## Crystals that contain niobium: maximum atomic spin moment and band gap on the k-point mesh

For 14 crystals that contain niobium we calculated the maximum atomic spin moment and band gap on the k-point mesh with r2SCAN in VASP 6.6.1, and the table collects those values. Just so it's clear, the relaxation of the structures was done earlier, with PBE+U. A gap below 0.1 eV counts as zero. The mean atomic mass isn't something we calculated. It follows directly from the formula.

| crystal | structure | max. spin moment of an atom (μB) | mean atomic mass (u) | gap on the k-point mesh (eV) |
|---|---|---|---|---|
| Li2Nb2Mn2O9 | C2/c | 3.73 | 30 | 0.9 |
| Nb2Ni3O8 | C2/c | 1.67 | 38 | 2.3 |
| Ca2NbNiO6 | P2_1/m | 1.11 | 33 | 0.0 |
| NaNbNiO4 | P4_322 | 1.71 | 34 | 1.5 |
| ScNbCo2O6 | R3 | 2.67 | 35 | 1.4 |
| Nb2Mn2O7 | Fd-3m | 4.60 | 37 | 1.8 |
| NbNiAgO4 | P4_322 | 1.69 | 46 | 1.8 |
| CaNb2Fe2O9 | Cmc2_1 | 3.99 | 34 | 1.9 |
| Rb2Nb4Ni2O13 | C2/m | 1.69 | 41 | 2.0 |
| Rb3Nb3Co2O12 | P-62m | 2.79 | 42 | 1.6 |
| BaNb4V2O16 | Amm2 | 0.00 | 38 | 0.8 |
| Sr3Nb2CoO9 | C2 | 2.70 | 43 | 0.0 |
| NbMn2SbO6 | Cmcm | 4.50 | 42 | 1.7 |
| Nb2CrO7 | Cm | 2.61 | 35 | 0.4 |

So here the band gap on the k-point mesh doesn't follow the maximum atomic spin moment in any obvious way. The maximum atomic spin moment spans from 0.00 μB for BaNb4V2O16 up to 4.60 μB for Nb2Mn2O7.